Calculated with PBEsol in GPAW 26.7.0, the density and mean nearest-neighbour distance of 9 crystals that contain germanium are listed here. Unlike the other columns, mean atomic mass is taken from the formula, not calculated.

| crystal | structure | density (g/cm³) | mean nearest-neighbour distance (Å) | mean atomic mass (u) |
|---|---|---|---|---|
| K2GeSnCl6 | P4/mmm | 2.66 | 2.8189 | 48.22 |
| Si3Ge | P-6m2 | 3.14 | 2.3690 | 39.22 |
| Ge2CN4 | Aea2 | 3.42 | 1.5675 | 30.47 |
| Al2Ge | I4/mcm | 3.84 | 2.7184 | 42.20 |
| Ge6TeSeS4 | Cm | 5.05 | 2.5509 | 64.22 |
| Ge2SnTe2Se | P3m1 | 6.33 | 2.8405 | 99.69 |
| Co2NiPdSi3Ge | Pm | 7.21 | 2.3003 | 54.98 |
| Ag2HgGe | F-43m | 10.96 | 2.8869 | 122.24 |
| IrMoGe | P4/nmm | 13.00 | 2.5636 | 120.27 |

Where the mean nearest-neighbour distance is larger, the mean atomic mass is mostly higher too. The tendency fails for K2GeSnCl6 and Ge6TeSeS4: mean nearest-neighbour distance 2.8189 Å against 2.5509 Å, mean atomic mass 48.22 u against 64.22 u. The crystal with the larger mean nearest-neighbour distance, K2GeSnCl6, has the lower mean atomic mass.